The table below holds calculated values of density, bulk modulus and shear modulus for 11 crystals of space group Pmm2. All of them come from PET-MAD-S 1.6 runs in UPET 0.3.1.

| crystal | density (g/cm³) | bulk modulus (GPa) | shear modulus (GPa) |
|---|---|---|---|
| TiWN2 | 10.9 | 285 | 218.7 |
| W3MoSi7Ge | 9.4 | 195 | 170.6 |
| Ti2Ta2CN3 | 10.4 | 273 | 154.1 |
| TaNb3As2P2 | 8.3 | 163 | 96.2 |
| Ge5C3 | 5.9 | 133 | 95.0 |
| GaCu6Sn | 9.0 | 118 | 47.2 |
| AlCuAg2 | 8.4 | 108 | 36.8 |
| Si5Ge8Pb3 | 5.6 | 61 | 32.4 |
| GaTlAsP | 6.3 | 61 | 31.0 |
| Ca2Li2SbAs | 3.4 | 40 | 25.8 |
| CaCdAsI | 3.8 | 23 | 5.5 |

The density ranges from 3.4 g/cm³ for Ca2Li2SbAs to 10.9 g/cm³ for TiWN2. A higher bulk modulus tends to go with a higher density. TaNb3As2P2 and GaCu6Sn go against this tendency: TaNb3As2P2 has the higher bulk modulus (163 GPa against 118 GPa), yet its density is lower (8.3 g/cm³ against 9.0 g/cm³). The tendency fails again for Ge5C3 against AlCuAg2. With 133 GPa, Ge5C3 has a higher bulk modulus than AlCuAg2 with 108 GPa, while its density, 5.9 g/cm³, is lower than the 8.4 g/cm³ of AlCuAg2. Crystals that contain arsenic (4 of them) reach a mean density of 5.5 g/cm³, against 8.5 g/cm³ for the rest.